Using ABINIT at the LDA level, I obtained the density of states near the Fermi level, formation energy and Fermi velocity of 10 crystals that contain palladium, as listed below. The mean atomic mass is not a result of my calculations. It follows directly from the formula.

| crystal | structure | DOS within 0.2 eV of the Fermi level (states/eV per atom) | formation energy (eV/atom) | mean atomic mass (u) | mean Fermi velocity (×10⁵ m/s) |
|---|---|---|---|---|---|
| NiPdSi2 | P4mm | 0.28 | -0.52 | 55.32 | 6.528 |
| ScAlPd2 | Heusler | 0.46 | -0.98 | 71.19 | 6.383 |
| TiAlPd2 | Heusler | 0.84 | -0.79 | 71.92 | 3.003 |
| BePd2 | I4/mmm | 0.32 | -0.52 | 73.95 | 8.174 |
| Pd2Si | antifluorite | 0.57 | -0.66 | 80.31 | 5.644 |
| ZrAlPd2 | Heusler | 0.67 | -0.83 | 82.76 | 3.998 |
| ZrPd2 | I4/mmm | 0.60 | -0.78 | 101.35 | 4.182 |
| CuPdSb2 | P-3m1 | 0.39 | -0.24 | 103.37 | 7.759 |
| MgPdBi | half-Heusler | 0.37 | -0.50 | 113.23 | 8.665 |
| HfPd2 | I4/mmm | 0.60 | -0.86 | 130.44 | 4.418 |

The formation energy is highest for CuPdSb2, with -0.24 eV/atom, and lowest for ScAlPd2, with -0.98 eV/atom. In most cases, the crystal with the higher formation energy also has the higher Fermi velocity.

I note an exception in TiAlPd2 and ScAlPd2: TiAlPd2 has the higher formation energy (-0.79 eV/atom, against -0.98 eV/atom for ScAlPd2), while its Fermi velocity of 3.003 ×10⁵ m/s is lower than the 6.383 ×10⁵ m/s of ScAlPd2. I average the formation energy separately: -0.87 eV/atom for the 3 crystals that contain aluminium, and -0.58 eV/atom for the rest.